## Volume per atom, formation energy and density of crystals of space group P-6

For 11 crystals of space group P-6, the volume per atom, formation energy and density were calculated at the PBEsol level using GPAW. The results are collected in the following table.

| crystal | volume per atom (Å³) | formation energy (eV/atom) | density (g/cm³) |
|---|---|---|---|
| LiY3TeSeS3 | 35.5 | -1.392 | 3.0 |
| TaNb5N6 | 11.2 | -1.355 | 9.0 |
| NaY3TeSeS3 | 37.3 | -1.347 | 2.9 |
| KY3TeSeS3 | 39.0 | -1.338 | 2.9 |
| HfMoN2 | 11.3 | -1.177 | 11.1 |
| Ta2MoN3 | 11.0 | -0.962 | 12.5 |
| Ti3Ni3Si2Ge | 13.0 | -0.823 | 6.3 |
| Pd3Pt3Si2Ge | 14.5 | -0.688 | 13.1 |
| Sr6AlInN6 | 19.5 | -0.687 | 4.6 |
| Pd3W3SiGe2 | 14.8 | -0.059 | 13.0 |
| Ta3V2WC6 | 10.9 | -0.004 | 11.5 |

Crystals with a higher density tend to have a smaller volume per atom. Compare Pd3W3SiGe2 and TaNb5N6: the density is 13.0 g/cm³ for Pd3W3SiGe2 and 9.0 g/cm³ for TaNb5N6, so Pd3W3SiGe2 has the higher density. Its volume per atom, however, is larger: 14.8 Å³ against 11.2 Å³. Why is Pd3W3SiGe2 denser than TaNb5N6 despite its larger volume per atom? Its atoms are heavier on average (116.0 u against 60.8 u), and density is mean atomic mass over volume per atom.

Calculations of this kind do not show whether all of these crystals can be made. Some of them exist only on paper.